This step of the workflow collects the layer spacing and band gap of 9 sheets that contain zinc, each calculated with LDA using CP2K 2026.2.

| crystal | form | layer spacing (Å) | band gap (eV) |
|---|---|---|---|
| ZnSnTeSe | 2 layers | 14.8317 | 0.0 |
| ZnPbO2 | 2 layers | 12.9931 | 0.0 |
| ZnIn2S4 | 2 layers | 12.1677 | 0.0 |
| ZnSiGe2Te2 | 2 layers | 10.8723 | 0.0 |
| ZnPbTe2 | 3 layers | 8.3340 | 0.4 |
| Zn2PBr | 4 layers | 6.6589 | 0.0 |
| ZnCdBr2Cl2 | 2 layers | 5.9084 | 3.2 |
| Mg2ZnCl6 | 2 layers | 5.5720 | 4.8 |
| ZnSn3O4 | 3 layers | 4.6701 | 0.7 |

Across most of the table, the crystals with a larger layer spacing are the ones with a smaller band gap. This does not hold for ZnPbTe2 and Zn2PBr. Although ZnPbTe2 has the larger layer spacing of the two (8.3340 Å against 6.6589 Å), its band gap is larger, at 0.4 eV against 0.0 eV.